Calculated values of effective electron mass and ionisation energy for sheets that contain iodine

For 11 sheets that contain iodine, the following table gives the effective electron mass and ionisation energy. These values come from calculations with r2SCAN+D3(BJ), carried out in VASP 6.6.1.

| crystal | form | electron mass (mₑ) | ionisation energy (eV) |
|---|---|---|---|
| CdI2 | single layer | 0.47 | 6.640 |
| Cd2I3Cl | 2 layers | 0.44 | 6.628 |
| BiI3 | single layer | 0.44 | 6.763 |
| SbI3 | 2 layers | 0.41 | 6.242 |
| MgI2 | single layer | 0.40 | 6.727 |
| MgZnI4 | single layer | 0.39 | 6.557 |
| BiSbS2I2 | 2 layers | 0.34 | 5.884 |
| ZrIN | single layer | 0.30 | 6.188 |
| PbI2 | 2 layers | 0.27 | 6.585 |
| HgI2 | 3 layers | 0.26 | 6.285 |
| CuI | 5 layers | 0.24 | 4.792 |

CdI2 stands out with an effective electron mass of 0.47 mₑ, the largest in the table, while the effective electron mass of CuI, at 0.24 mₑ, is the smallest. A general trend links the two properties, in that a higher ionisation energy usually comes with a larger effective electron mass.

PbI2 and SbI3 run against this tendency. PbI2 has the higher ionisation energy (6.585 eV against 6.242 eV), while its effective electron mass of 0.27 mₑ is smaller than the 0.41 mₑ of SbI3. Although CdI2 and PbI2 hardly differ in ionisation energy (6.640 eV and 6.585 eV), they are clearly apart in effective electron mass, the values being 0.47 mₑ for CdI2 and 0.27 mₑ for PbI2.